# Formation energy and mean nearest-neighbour distance for a set of crystals of two elements

We calculate the formation energy and mean nearest-neighbour distance of 11 crystals of two elements. We use PBEsol and run the calculations in VASP. The table below shows the results.

| crystal | structure | formation energy (eV/atom) | mean nearest-neighbour distance (Å) |
|---|---|---|---|
| AlNi | Pnma | -0.582 | 2.4396 |
| SiC | Pnnm | 0.094 | 1.7428 |
| Co3Ag | Cu3Au type | 0.361 | 2.5680 |
| ZnAg | CsCl type | -0.062 | 2.7006 |
| GaH3 | Fd-3m | 0.201 | 1.7381 |
| NiIr | P-3m1 | 0.098 | 2.4950 |
| Si9Pb | I-4m2 | 0.135 | 2.3896 |
| CoPd | Cmmm | 0.063 | 2.5209 |
| PtIr4 | I4/m | 0.049 | 2.6951 |
| Ag3Pd2 | P-3m1 | 0.185 | 2.6481 |
| Mn3Fe | Cu3Au type | -0.003 | 2.4349 |

In this table the mean nearest-neighbour distance and the formation energy show no clear relation. The mean nearest-neighbour distance of AlNi is 2.4396 Å. The mean nearest-neighbour distance of Mn3Fe is 2.4349 Å, nearly the same. Yet the formation energy is -0.582 eV/atom for AlNi and -0.003 eV/atom for Mn3Fe. The formation energy of Co3Ag is 0.361 eV/atom. This is the highest value here. The lowest value belongs to AlNi, at -0.582 eV/atom.